Crystals that contain cadmium: effective electron mass and formation energy

Each of the 7 crystals that contain cadmium below appears with its effective electron mass and formation energy, computed with r2SCAN+D4 in VASP.

| crystal | structure | electron mass (mₑ) | formation energy (eV/atom) |
|---|---|---|---|
| CdHgS2 | P-4m2 | 0.075 | -0.526 |
| MgCd2Te2Se | Cm | 0.138 | -0.787 |
| Zn4CdSe2S3 | R3m | 0.167 | -0.889 |
| Be4CdSe2S3 | R3m | 0.517 | -0.978 |
| Cd3Bi2S2Cl8 | C2/m | 0.801 | -1.095 |
| Cd3H4O5 | P-3m1 | 0.285 | -1.187 |
| Mg4CdSe2S3 | R3m | 0.260 | -1.436 |

Among these crystals, the largest effective electron mass belongs to Cd3Bi2S2Cl8, at 0.801 mₑ, and the smallest to CdHgS2, at 0.075 mₑ. On the whole, the effective electron mass runs against the formation energy, with a higher formation energy usually accompanied by a smaller effective electron mass. This does not hold for Be4CdSe2S3 and Mg4CdSe2S3. The formation energy of Be4CdSe2S3 is higher (-0.978 eV/atom against -1.436 eV/atom), while its effective electron mass is larger (0.517 mₑ against 0.260 mₑ).